16 aluminium-doped crystals, distance to the site's neighbours and substitution energy. All values calculated with PBEsol in GPAW.

| crystal | crystal structure | defect | mean distance to neighbours (Å) | substitution energy (eV) |
|---|---|---|---|---|
| ZnHgS2 | P3m1 | Al-doped, cell of 36 atoms | 2.27 | -1.58 |
| Si3Ge4C | R3m | Al-doped, cell of 32 atoms | 2.37 | -1.19 |
| Ge3As4 | I-43d | Al-doped, cell of 28 atoms | 2.49 | -0.47 |
| LiGaTe2 | I-42d | Al-doped, cell of 40 atoms | 2.62 | -0.30 |
| Ge7Sn | P3m1 | Al-doped, cell of 32 atoms | 2.46 | -0.07 |
| WSiC2 | R3m | Al-doped, cell of 28 atoms | 2.02 | 0.15 |
| SiGe7 | Amm2 | Al-doped, cell of 32 atoms | 2.47 | 0.30 |
| Ge | P6_3/mmc | Al-doped, cell of 32 atoms | 2.45 | 0.31 |
| SiGe3 | P-6m2 | Al-doped, cell of 32 atoms | 2.44 | 0.33 |
| Si2Sn | I-4m2 | Al-doped, cell of 30 atoms | 2.44 | 0.34 |
| SnSb2Te4 | – | Al-doped, sheet, cell of 28 atoms | 2.92 | 0.42 |
| SiGe | P6_3mc | Al-doped, cell of 32 atoms | 2.43 | 0.54 |
| BeGeP2 | I-42d | Al-doped, cell of 32 atoms | 2.33 | 0.59 |
| HfSiC2 | R3m | Al-doped, cell of 48 atoms | 2.07 | 0.70 |
| SiC | zinc blende | Al-doped, cell of 54 atoms | 1.98 | 1.85 |
| Co4Si3Ge | R3 | Al-doped, cell of 32 atoms | 2.59 | 2.24 |

For these crystals, substitution energy and distance to the site's neighbours are not related in any evident way. The substitution energy of Al-doped Co4Si3Ge, 2.24 eV, is the highest in the table. That of Al-doped ZnHgS2, -1.58 eV, is the lowest.

Neutral defects only. The reference for exchanged atoms is the pure elements.